Minimum direct gap, surface energy and electron affinity of films with (100) faces that contain arsenic

In this exercise we look at 13 films with (100) faces that contain arsenic. For each one, the minimum direct gap, surface energy and electron affinity were calculated with PBEsol, using VASP.

```
crystal           crystal structure    film  minimum direct gap (eV)  surface energy (J/m²)  electron affinity (eV)
GaIn2As3(100)                  Imm2   4.2 Å                    1.596                   0.48                     3.6
Ga3In2As5(100)                I-4m2   8.2 Å                    0.910                   0.60                     4.0
BaZnAsF(100)                 P4/nmm   8.4 Å                    0.970                   0.62                     2.6
BaCdAsF(100)                 P4/nmm   8.8 Å                    0.957                   0.66                     2.6
Al3Ga2As3P2(100)               Imm2   4.0 Å                    1.738                   0.67                     3.7
Al3In2As5(100)                I-4m2   8.3 Å                    1.297                   0.68                     4.2
Zr4As4C(100)                 I4/mmm   4.6 Å                    0.568                   0.68                     3.8
AlGa2As3(100)                  Imm2   8.1 Å                    1.186                   0.73                     4.2
Ga5Sb4As(100)                   I-4  19.0 Å                    0.763                   0.73                     4.1
Al2AsP(100)                  Pmn2_1   7.9 Å                    1.694                   0.79                     4.0
Ga3AsP2(100)                   Imm2   5.8 Å                    0.793                   0.86                     5.0
Ga4InAs5(100)                   I-4   4.6 Å                    0.487                   1.00                     4.3
Al2BAsP2(100)                  Imm2   5.5 Å                    0.397                   1.04                     5.2
```

The surface energy ranges from 0.48 J/m² for GaIn2As3(100) up to 1.04 J/m² for Al2BAsP2(100). Now compare surface energy with electron affinity. On the whole, the crystals with a higher surface energy are also the ones whose electron affinity is larger.

A departure from this is found for Al2AsP(100) and Al3In2As5(100). Although the surface energy of Al2AsP(100) is higher (0.79 J/m² versus 0.68 J/m²), its electron affinity is smaller (4.0 eV versus 4.2 eV). BaCdAsF(100) and Al3Ga2As3P2(100) are close in surface energy (0.66 J/m² and 0.67 J/m²) and still differ clearly in electron affinity (2.6 eV and 3.7 eV).